## A table of crystals that contain titanium with their densities of states near the Fermi level

The values in the table were not taken from experiment but calculated with SCAN in GPAW: they gave the densities of states near the Fermi level of 8 crystals that contain titanium. We took the crystal structures as previously relaxed with r2SCAN. Only the mean atomic mass was independent of the calculations, being fixed by the formula of each crystal.

| crystal | structure | mean atomic mass (u) | DOS within 0.2 eV of the Fermi level (states/eV per atom) |
|---|---|---|---|
| TiSb | NiAs type | 84.8 | 0.8 |
| TiGe2 | P6_222 | 64.4 | 0.4 |
| TiSb | rock salt | 84.8 | 1.0 |
| Y3TiO6 | P-62m | 41.1 | 0.4 |
| Ti3Al5 | Pmmm | 34.8 | 0.5 |
| Ti3PtSi4 | Pm | 56.4 | 0.6 |
| Ti3Pd3Si2Ge | P-62m | 65.7 | 0.5 |
| TiSb | zinc blende | 84.8 | 1.2 |

On the whole, the mean atomic mass was higher where the density of states near the Fermi level was higher. This did not hold for Ti3Al5 and TiGe2. Although the density of states near the Fermi level was higher for Ti3Al5 (0.5 states/eV per atom) than for TiGe2 (0.4 states/eV per atom), the mean atomic mass of Ti3Al5 (34.8 u) was lower than that of TiGe2 (64.4 u).